Calculated Debye temperature, Poisson's ratio, formation energy and shear modulus for 9 crystals that contain aluminium are given in the table. The calculations used PBEsol as implemented in the unnamed code.

```json
[
  {"crystal": "Zn2AlAgO4 (I-42m)", "elastic Debye temperature (K)": 329, "Poisson's ratio": 0.404, "formation energy (eV/atom)": -1.6311, "shear modulus (GPa)": 28},
  {"crystal": "TiAlIrW (F-43m)", "elastic Debye temperature (K)": 351, "Poisson's ratio": 0.333, "formation energy (eV/atom)": -0.3474, "shear modulus (GPa)": 85},
  {"crystal": "TiAlAg2 (P4mm)", "elastic Debye temperature (K)": 335, "Poisson's ratio": 0.324, "formation energy (eV/atom)": -0.1696, "shear modulus (GPa)": 48},
  {"crystal": "ZrAlNi2 (P6_3/mmc)", "elastic Debye temperature (K)": 431, "Poisson's ratio": 0.318, "formation energy (eV/atom)": -0.6471, "shear modulus (GPa)": 67},
  {"crystal": "ZnAlSbSe (R3m)", "elastic Debye temperature (K)": 272, "Poisson's ratio": 0.285, "formation energy (eV/atom)": -0.3646, "shear modulus (GPa)": 28},
  {"crystal": "AlGa3Bi3As (Pmm2)", "elastic Debye temperature (K)": 204, "Poisson's ratio": 0.284, "formation energy (eV/atom)": -0.0053, "shear modulus (GPa)": 24},
  {"crystal": "Al2Ga3Sb4As (Imm2)", "elastic Debye temperature (K)": 277, "Poisson's ratio": 0.259, "formation energy (eV/atom)": -0.1433, "shear modulus (GPa)": 32},
  {"crystal": "BaTa2Al2Pb3O12 (I4mm)", "elastic Debye temperature (K)": 495, "Poisson's ratio": 0.251, "formation energy (eV/atom)": -2.4760, "shear modulus (GPa)": 110},
  {"crystal": "LaAlGe (I4_1md)", "elastic Debye temperature (K)": 351, "Poisson's ratio": 0.227, "formation energy (eV/atom)": -0.7408, "shear modulus (GPa)": 53}
]
```

Of the crystals listed, AlGa3Bi3As has the highest formation energy, at -0.0053 eV/atom, while BaTa2Al2Pb3O12 has the lowest, at -2.4760 eV/atom. Crystals with a higher formation energy tend to have a lower Debye temperature, although the trend is not strict. This does not hold for TiAlIrW and Zn2AlAgO4. Although the formation energy of TiAlIrW is higher (-0.3474 eV/atom compared with -1.6311 eV/atom), its Debye temperature is higher (351 K compared with 329 K).